**Calculated maximum shift of a host atom, defect formation energy and outward shift of the neighbours, zinc vacancies**

Here we collect maximum shift of a host atom, defect formation energy and outward shift of the neighbours of 8 zinc vacancies, each value calculated with PBEsol using VASP.

| crystal | crystal structure | defect | max. shift of a host atom (Å) | defect formation energy (eV) | mean outward shift of neighbours (Å) |
|---|---|---|---|---|---|
| ZnCdGe2O6 | R3 | Zn vacancy, cell of 39 atoms | 0.216 | 5.64 | 0.10 |
| MgZnCd2S4 | P3m1 | Zn vacancy, +0.5% biaxial strain in the (0001) plane, cell of 31 atoms | 0.299 | 4.03 | 0.07 |
| Zn2CdHgS4 | P3m1 | Zn vacancy (site 2 of 2), cell of 31 atoms | 0.254 | 3.80 | -0.03 |
| ZnS | R3m | Zn vacancy (site 1 of 4), cell of 31 atoms | 0.134 | 4.02 | -0.07 |
| Zn5CdS6 | P3m1 | Zn vacancy (site 3 of 5), cell of 35 atoms | 0.283 | 4.00 | -0.09 |
| MgZn | P6_3/mmc | Zn vacancy, cell of 35 atoms | 0.262 | 0.44 | -0.14 |
| ZnCu2GeS4 | I-42m | Zn vacancy, cell of 31 atoms | 0.147 | 2.08 | -0.14 |
| ZnBeSe2 | P3m1 | Zn vacancy, cell of 35 atoms | 0.229 | 2.80 | -0.18 |

The outward shift of the neighbours spans from -0.18 Å for the Zn vacancy in ZnBeSe2 to 0.10 Å for the Zn vacancy in ZnCdGe2O6. The table shows the defect formation energy mostly following the outward shift of the neighbours: larger outward shift of the neighbours, higher defect formation energy. The Zn vacancy in MgZn and the Zn vacancy in ZnBeSe2 do not fit the tendency. With the larger outward shift of the neighbours (-0.14 Å against -0.18 Å), the Zn vacancy in MgZn still has the lower defect formation energy (0.44 eV against 2.80 eV). We split the table: 4 crystals contain cadmium and average 0.01 Å for the outward shift of the neighbours, the remaining ones -0.13 Å. All defects here are neutral. Their energies assume that atoms are exchanged with the pure elements.